Calculated band gap and net spin moment per atom across crystals of three elements

Below are calculated band gap and net spin moment per atom for 11 crystals of three elements. The calculations used HSE06 and ran in VASP 6.6.1. The atom positions and cell shapes come from an earlier relaxation with PBEsol.

\begin{tabular}{lrr}
\hline
crystal & band gap (eV) & net moment per atom (μB) \\
\hline
Cu2SeO (P-6m2) & 0.0 & 0.084 \\
Co3InN (Pm-3m) & 0.0 & 0.639 \\
RbRe2O6 (Fd-3m) & 0.0 & 0.333 \\
CrNF (Cmmm) & 0.0 & 0.667 \\
ZnCr2Se4 (spinel) & 1.1 & 0.857 \\
MnCdTe2 (P3m1) & 1.7 & 1.250 \\
CdMoF6 (R-3) & 2.3 & 0.250 \\
CrSbO3 (R3c) & 3.6 & 0.000 \\
CsMnCl3 (R-3m) & 4.1 & 1.000 \\
ScCrO3 (R3c) & 4.6 & 0.000 \\
GdLuO3 (P-3m1) & 5.7 & 1.400 \\
\hline
\end{tabular}

The band gap and the net spin moment per atom vary here without a clear connection.